This table collects calculated band gap, maximum atomic spin moment and density for 8 crystals of space group C2/c, obtained with PBE as implemented in the unnamed code.

```
crystal  band gap (eV)  max. spin moment of an atom (μB)  density (g/cm³)
FeHO2              0.4                               3.5            4.142
Cr2F5              0.3                               3.0            3.517
KFeTe2             0.3                               2.9            4.299
Cr2Cl5             0.3                               3.3            2.892
Cr2Br5             0.2                               3.4            4.306
FeSiO3             0.0                               3.4            3.819
FeGeO3             0.0                               3.4            4.795
TiVO4              0.0                               0.9            4.351
```

Among these crystals, the largest maximum atomic spin moment belongs to FeHO2, at 3.5 μB, and the smallest to TiVO4, at 0.9 μB. In this set of crystals, the band gap does not follow the maximum atomic spin moment in any clear way. The maximum atomic spin moment rises steadily along Cr2F5 3.0 μB, Cr2Cl5 3.3 μB, Cr2Br5 3.4 μB, where a single element is replaced by the next one down its group.